For 10 crystals that contain zirconium, the table gives the mean nearest-neighbour distance and formation energy. The calculations used PBE as implemented in VASP 6.6.1. Mean atomic masses are taken from the formulas, not from the calculations.

```
crystal             mean nearest-neighbour distance (Å)  formation energy (eV/atom)  mean atomic mass (u)
Zr6GaSn (P-6m2)                                   3.082                     -0.3294                 91.97
ZrSiGe2S8 (Immm)                                  2.361                     -0.3696                 43.42
ZrNb3O8 (Cm)                                      1.961                     -2.7100                 41.49
Zr3Ti4TaSi8 (Pmm2)                                2.644                     -0.4792                 54.42
Zr2TaAlW4 (P4/mmm)                                2.821                      0.1861                140.72
ZrTiW2Si4 (Pmm2)                                  2.601                     -0.2457                 77.39
ZrS (NiAs type)                                   2.643                     -1.5862                 61.64
ZrHf3O8 (C2/c)                                    2.063                     -3.4908                 62.89
Zr3Hf3TiN7 (I4mm)                                 2.227                     -1.7354                 68.22
ZrNb5N6 (C2/m)                                    2.185                     -1.1409                 53.32
```

Zr6GaSn has the largest mean nearest-neighbour distance, at 3.082 Å, and ZrNb3O8 the smallest, at 1.961 Å. In general, a larger mean nearest-neighbour distance goes with a higher formation energy, with some exceptions. Compare Zr3Ti4TaSi8 and ZrTiW2Si4. The mean nearest-neighbour distance is 2.644 Å for Zr3Ti4TaSi8 and 2.601 Å for ZrTiW2Si4. The formation energy of Zr3Ti4TaSi8, -0.4792 eV/atom, is nevertheless lower than that of ZrTiW2Si4, -0.2457 eV/atom.